We calculated the band gaps of 10 crystals that contain tellurium with HSEsol, using VASP 6.6.1, and the results are collected in the table. The structures used here were not relaxed with the same method. They had been relaxed earlier with LDA. The mean atomic mass in the table is taken from the formula rather than from the calculations.

| crystal | structure | mean atomic mass (u) | band gap (eV) |
|---|---|---|---|
| PbTe | rock salt | 167.40 | 0.948 |
| Pb2TeSe | P4/mmm | 155.24 | 0.237 |
| MgZnCdHg3Te6 | P1 | 130.79 | 0.991 |
| HgZnTe2 | R3m | 130.29 | 0.808 |
| Mg2ZnHg3Te6 | Cm | 123.45 | 1.166 |
| CdTe | rock salt | 120.00 | 0.000 |
| ZnHgTeS | R3m | 106.41 | 0.559 |
| Cd4TeSe3 | Cm | 101.77 | 1.287 |
| Sn5Te2S3 | I4/mmm | 94.49 | 0.000 |
| Zn3TeS2 | P3m1 | 64.64 | 1.260 |

If we separate out the 5 crystals that contain zinc, their mean band gap is 0.957 eV, against 0.494 eV for the rest. Between the band gap and the mean atomic mass there is no clear relation in this table.